The table covers 10 crystals of space group P222. Its columns give the mean nearest-neighbour distance and lattice parameter b. Every value comes from a calculation with MACE-MPA-0 in MACE. The calculations cover crystals that may not all be makeable. Some exist only on paper.

| crystal | mean nearest-neighbour distance (Å) | b (Å) |
|---|---|---|
| KCuHgI4 | 2.7960 | 6.38 |
| GaInCdTe4 | 2.7408 | 6.29 |
| CuAgHgI4 | 2.7089 | 6.39 |
| CuAuHgI4 | 2.6998 | 6.37 |
| ScInCdSe4 | 2.6229 | 5.96 |
| GaInCdSe4 | 2.5303 | 5.87 |
| RbYCdN2 | 2.5060 | 6.20 |
| ZrHfNbGeO8 | 1.9413 | 5.11 |
| HfTiNbGeO8 | 1.9163 | 4.96 |
| ZrHfTiGeO8 | 1.9046 | 5.11 |

KCuHgI4 has the largest mean nearest-neighbour distance in the table, at 2.7960 Å. ZrHfTiGeO8 has the smallest, at 1.9046 Å. The lattice parameter b tends to follow the mean nearest-neighbour distance. It is mostly larger where the mean nearest-neighbour distance is larger. Check KCuHgI4 and CuAgHgI4 for yourself. KCuHgI4 has the larger mean nearest-neighbour distance (2.7960 Å, against 2.7089 Å for CuAgHgI4), yet its lattice parameter b (6.38 Å) is smaller than that of CuAgHgI4 (6.39 Å).